**Computed band gap and effective electron mass for crystals that contain magnesium**

For 6 crystals that contain magnesium, the band gap and effective electron mass given below were obtained from r2SCAN+D3(BJ) calculations carried out in GPAW 26.7.0. Prior to these calculations, all structures were relaxed with PBE. The mean atomic mass is included for reference. It is derived from the formula rather than from the calculations.

```
crystal     structure  band gap (eV)  mean atomic mass (u)  electron mass (mₑ)
MgZn2CdSe4      P-42m          1.767                  72.9                0.14
Mg4TeSe3        P-43m          2.674                  57.7                0.25
MgZnAl4O8       F-43m          5.014                  23.3                0.37
MgZn2CdO4          Pm          1.148                  41.4                0.21
MgZn2TeS2        Imm2          1.562                  57.8                0.19
BaMgS2           R-3m          2.337                  56.4                0.45
```

BaMgS2 and MgZn2CdSe4 mark the two ends of the effective electron mass range, at 0.45 mₑ and 0.14 mₑ respectively. A higher mean atomic mass is, for most entries, accompanied by a smaller effective electron mass. The trend does not hold for Mg4TeSe3 and MgZn2CdO4. Although the mean atomic mass of Mg4TeSe3, 57.7 u, is higher than that of MgZn2CdO4, 41.4 u, the effective electron mass of Mg4TeSe3 (0.25 mₑ) is larger than that of MgZn2CdO4 (0.21 mₑ).